### Computed distance to the site's neighbours and gap between filled and empty levels of point defects in crystals that contain tantalum

Below are the distance to the site's neighbours and gap between filled and empty levels of 12 point defects in crystals that contain tantalum. All values come from r2SCAN calculations run in the unnamed plane-wave code.

```
crystal,crystal structure,defect,mean distance to neighbours (Å),gap between filled and empty levels (eV)
GdTaO4,C2/c,12.5% F,2.1592,0.60
TaBiO4,P-1,"Zr-doped, cell of 24 atoms",2.1060,0.18
LuTa2InO8,P2,"Sc-doped, cell of 48 atoms",2.1363,4.22
TaRuSb,half-Heusler,"Mn-doped, cell of 24 atoms",2.6130,0.00
MgTa2O6,P4_2/mnm,"P-doped, cell of 36 atoms",2.3885,1.24
Ta2NbN3,R32,"V-doped, cell of 24 atoms",2.2011,0.00
Ba2TaAlO6,Fm-3m,"Zn-doped, cell of 40 atoms",2.0550,0.00
K3TaO8,I-42m,"Nb-doped, cell of 48 atoms",2.0303,3.50
TaNbP2,Imm2,20% Ti,2.5187,0.00
YScTa2O8,P2,6.25% F,2.2044,0.32
YTaO4,C2/c,"Mo-doped, cell of 24 atoms",1.8742,0.69
Ta2O5,Cmmm,"Ge-doped, cell of 28 atoms",1.8986,0.00
```

Comparing the gap between filled and empty levels with the distance to the site's neighbours across the table shows no clear pattern.